# Calculated elastic constant C44, elastic constant C11 and estimated Vickers hardness of crystals of three elements

In the following table, 10 crystals of three elements are compared by their elastic constant C44, elastic constant C11 and estimated Vickers hardness, as calculated with PET-OMat-S in UPET.

| crystal | C44 (GPa) | C11 (GPa) | estimated Vickers hardness (GPa) |
|---|---|---|---|
| AlBSb2 (R3m) | 35.39 | 102.4 | 5.54 |
| Ga2InAs3 (I-4m2) | 39.97 | 103.3 | 4.70 |
| GaAlAs2 (P3m1) | 33.33 | 120.3 | 5.95 |
| Ga7As5P2 (R3m) | 35.48 | 124.3 | 6.11 |
| Si14GeC (P3m1) | 50.43 | 161.4 | 8.63 |
| B6Sb5P (P3m1) | 78.36 | 222.9 | 12.80 |
| GaIn2N3 (P3m1) | 53.46 | 226.4 | 9.58 |
| Ga2InN3 (P3m1) | 72.12 | 267.1 | 12.58 |
| SiSnC2 (I-42d) | 159.14 | 275.7 | 18.45 |
| B2PN (P-4m2) | 226.56 | 475.3 | 29.50 |

At 29.50 GPa, B2PN has the highest estimated Vickers hardness in the table, and Ga2InAs3, at 4.70 GPa, has the lowest. A higher estimated Vickers hardness tends to go with a higher elastic constant C11, although the relation is not strict. The tendency does not hold for AlBSb2 and Ga2InAs3: AlBSb2 has the higher estimated Vickers hardness of the two, 5.54 GPa against 4.70 GPa, but its elastic constant C11, 102.4 GPa, is lower than that of Ga2InAs3, 103.3 GPa. The 3 crystals that contain nitrogen have a mean estimated Vickers hardness of 17.22 GPa, compared with 8.88 GPa for the rest.